The densities of states near the Fermi level shown here for 11 crystals that contain platinum are calculated values. GPAW 26.7.0 was used, with PW91 as the method. The calculations were done on structures that had previously been relaxed with PBEsol. Mean atomic masses are taken from the formulas and are not results of the calculations.

| crystal | structure | DOS within 0.2 eV of the Fermi level (states/eV per atom) | mean atomic mass (u) |
|---|---|---|---|
| AlNi2Cu4Pt | R-3m | 0.5 | 74.2 |
| Pt4Si3Ge | Pm | 0.2 | 117.2 |
| Fe3Pt | P4/mmm | 1.0 | 90.7 |
| Co5Ni2Pt3 | P3m1 | 0.9 | 99.7 |
| Fe2Ni2Pd3Pt | Pmm2 | 0.8 | 92.9 |
| Cu5AgPtRu | Pmm2 | 0.5 | 90.2 |
| MgAuPt4 | P-6 | 0.6 | 166.9 |
| Ni3PtSi3Ge | Pm | 0.3 | 66.0 |
| PtTe | NiAs type | 0.5 | 161.3 |
| Mn2Pt2SnSb | R3m | 0.4 | 123.4 |
| LiMgPt4 | P-6 | 0.5 | 135.3 |

The density of states near the Fermi level of Fe3Pt, 1.0 states/eV per atom, is the highest value in the table. At the other end, 0.2 states/eV per atom is obtained for Pt4Si3Ge. When the mean atomic mass and the density of states near the Fermi level are compared across the table, no consistent relation is found. The mean atomic mass of Fe3Pt, 90.7 u, is close to that of Cu5AgPtRu, 90.2 u. The density of states near the Fermi level, however, is 1.0 states/eV per atom for Fe3Pt and 0.5 states/eV per atom for Cu5AgPtRu.